**Computed change in volume per atom and distance to the site's neighbours across indium-doped crystals**

The table below lists the change in volume per atom and distance to the site's neighbours of 13 indium-doped crystals, all calculated with PBE+D3(BJ) in GPAW.

| crystal | crystal structure | defect | change in volume (%) | mean distance to neighbours (Å) |
|---|---|---|---|---|
| GeSeS | P-3m1 | In-doped, cell of 24 atoms | 0.1 | 2.574 |
| PtSnS4 | P2/m | In-doped, cell of 24 atoms | -2.9 | 2.605 |
| W2Mo2Se5S3 | P3m1 | In-doped, cell of 36 atoms | 2.1 | 2.714 |
| GaS | R-3m | In-doped, cell of 28 atoms | 1.4 | 2.532 |
| ZrHfTeSe3 | Pm | In-doped, cell of 24 atoms | 0.6 | 2.804 |
| TiSnTe4 | P3m1 | In-doped, cell of 24 atoms | -0.5 | 2.909 |
| ZrSnSe4 | P2/m | In-doped, −3% biaxial strain in the (100) plane, cell of 24 atoms | -0.5 | 2.752 |
| MoSeS | P3m1 | In-doped, cell of 36 atoms | 1.9 | 2.720 |
| WSe2 | P6_3/mmc | In-doped, cell of 24 atoms | 3.2 | 2.671 |
| GeSnSe4 | P-3m1 | In-doped, cell of 24 atoms | -2.3 | 2.722 |
| BiTe | P-3m1 | In-doped, cell of 36 atoms | -0.7 | 3.069 |
| HfTe2 | CdI2 type | In-doped, cell of 27 atoms | 1.9 | 2.958 |
| GaSe | P6_3/mmc | In-doped, cell of 32 atoms | 1.1 | 2.608 |

Of all the entries, In-doped WSe2 shows the largest change in volume per atom (3.2 %) and In-doped PtSnS4 the smallest (-2.9 %). There is no obvious connection between the change in volume per atom and the distance to the site's neighbours across these crystals. For the 4 crystals that contain tin, the mean change in volume per atom is -1.5 %. The rest of the table averages 1.3 %.